Computed minimum optical phonon frequency, elastic constant C11 and bulk modulus for a set of crystals that contain molybdenum

Calculations with PET-OMat-S in UPET 0.3.1 give the minimum optical phonon frequency, elastic constant C11 and bulk modulus of the 17 crystals that contain molybdenum listed below.

| crystal | structure | min. optical phonon at Γ (cm⁻¹) | C11 (GPa) | bulk modulus (GPa) |
|---|---|---|---|---|
| WMo2C3 | P-6m2 | 153.95 | 642.59 | 355.83 |
| Zr2MoN3 | P-3m1 | 134.72 | 337.14 | 250.49 |
| Nb4MoCN4 | R3m | 78.88 | 307.39 | 235.31 |
| TaMoN2 | P4/mmm | -327.21 | 428.06 | 325.54 |
| Li12MoTeN8 | P-4m2 | 158.36 | 175.42 | 78.16 |
| Ni3Mo3SiGe2 | P-6 | 112.53 | 305.42 | 203.45 |
| MoSi2 | P6_222 | 179.63 | 381.40 | 198.26 |
| NbV4MoC6 | P-6m2 | 71.89 | 517.45 | 309.42 |
| Ir3Mo3SiGe2 | P-6 | 55.70 | 351.67 | 231.61 |
| Ir9Mo | P-6m2 | 31.13 | 550.26 | 320.82 |
| TiAlWMo | P4mm | 170.86 | 267.04 | 173.08 |
| CsFeMoP2 | I-4m2 | 56.85 | 46.43 | 36.28 |
| LuNbMo4 | F-43m | 141.53 | 246.68 | 185.90 |
| AlPtMo6 | Pm-3 | 103.22 | 370.22 | 218.81 |
| WMoGe | R3m | 91.95 | 215.72 | 161.49 |
| NbMo2 | P4/mmm | 92.24 | 382.92 | 224.83 |
| W5Mo3 | R32 | 105.99 | 406.55 | 260.88 |

- As a rule, though not without exceptions, a higher bulk modulus goes with a higher elastic constant C11 in this table.
- Nb4MoCN4 and MoSi2 go against the tendency. With 235.31 GPa against 198.26 GPa, the bulk modulus of Nb4MoCN4 is higher, while its elastic constant C11, 307.39 GPa, is lower than that of MoSi2, 381.40 GPa.
- Another exception: Zr2MoN3 has a higher bulk modulus than NbMo2 (250.49 GPa against 224.83 GPa), yet its elastic constant C11 is lower, 337.14 GPa compared with 382.92 GPa.
- WMo2C3 has the highest elastic constant C11 in the table, 642.59 GPa, and CsFeMoP2 has the lowest, at 46.43 GPa.
- A mean elastic constant C11 of 489.14 GPa holds for the 3 crystals that contain carbon, against 318.92 GPa for the rest.

Read the negative frequencies in this table as imaginary ones. An imaginary phonon frequency signals that the structure is not stable in its present form.